Take 11 point defects in crystals that contain tin. Their change in volume per atom and distance to the site's neighbours were worked out with MACE-MPA-0 in MACE, and that is what the table shows.

```json
[
  {"crystal": "SnSiO4", "crystal structure": "Cmmm", "defect": "Ag-doped, cell of 24 atoms", "change in volume (%)": 5.41, "mean distance to neighbours (Å)": 2.12},
  {"crystal": "CoCu2SnS4", "crystal structure": "I-42m", "defect": "Mn-doped, cell of 32 atoms", "change in volume (%)": 1.06, "mean distance to neighbours (Å)": 2.38},
  {"crystal": "CdSnSb2", "crystal structure": "R3m", "defect": "Ga-doped, cell of 28 atoms", "change in volume (%)": -1.03, "mean distance to neighbours (Å)": 2.69},
  {"crystal": "GeSn", "crystal structure": "I-4m2", "defect": "6.25% As, +1.5% biaxial strain in the (001) plane", "change in volume (%)": 0.03, "mean distance to neighbours (Å)": 2.71},
  {"crystal": "ScSn3", "crystal structure": "P6_3/mmc", "defect": "25% Lu", "change in volume (%)": 0.63, "mean distance to neighbours (Å)": 3.30},
  {"crystal": "Si3SnO8", "crystal structure": "Cmmm", "defect": "Sb-doped, cell of 24 atoms", "change in volume (%)": 7.24, "mean distance to neighbours (Å)": 2.02},
  {"crystal": "IrSn2", "crystal structure": "fluorite", "defect": "Cd-doped, cell of 24 atoms", "change in volume (%)": -0.13, "mean distance to neighbours (Å)": 2.85},
  {"crystal": "Si3GeSnC3", "crystal structure": "Cm", "defect": "16.7% P", "change in volume (%)": 1.64, "mean distance to neighbours (Å)": 2.18},
  {"crystal": "Pt3Sn", "crystal structure": "Cmmm", "defect": "As-doped, −1.5% biaxial strain in the (110) plane, cell of 32 atoms", "change in volume (%)": -0.34, "mean distance to neighbours (Å)": 2.84},
  {"crystal": "AgSnSe2", "crystal structure": "R-3m", "defect": "14.3% Pb", "change in volume (%)": 0.74, "mean distance to neighbours (Å)": 3.03},
  {"crystal": "SiSn3O8", "crystal structure": "R-3", "defect": "Sb-doped, cell of 24 atoms", "change in volume (%)": 1.23, "mean distance to neighbours (Å)": 2.06}
]
```

Of all the crystals here, the distance to the site's neighbours is largest for ScSn3 with 25% Lu (3.30 Å) and smallest for Sb-doped Si3SnO8 (2.02 Å). On the whole, the larger the change in volume per atom, the smaller the distance to the site's neighbours, as a rule rather than without fail. The tendency does not hold for every pair. ScSn3 with 25% Lu has the larger change in volume per atom (0.63 % against -1.03 % for Ga-doped CdSnSb2), yet its distance to the site's neighbours of 3.30 Å is larger than that of Ga-doped CdSnSb2, at 2.69 Å. Comparing AgSnSe2 with 14.3% Pb with GeSn with 6.25% As gives another case that breaks the pattern, since AgSnSe2 with 14.3% Pb has the larger change in volume per atom, 0.74 % compared with 0.03 %, and yet its distance to the site's neighbours of 3.03 Å is larger than the 2.71 Å of GeSn with 6.25% As. The mean distance to the site's neighbours is 2.10 Å for the 4 crystals that contain silicon and 2.83 Å for all the rest.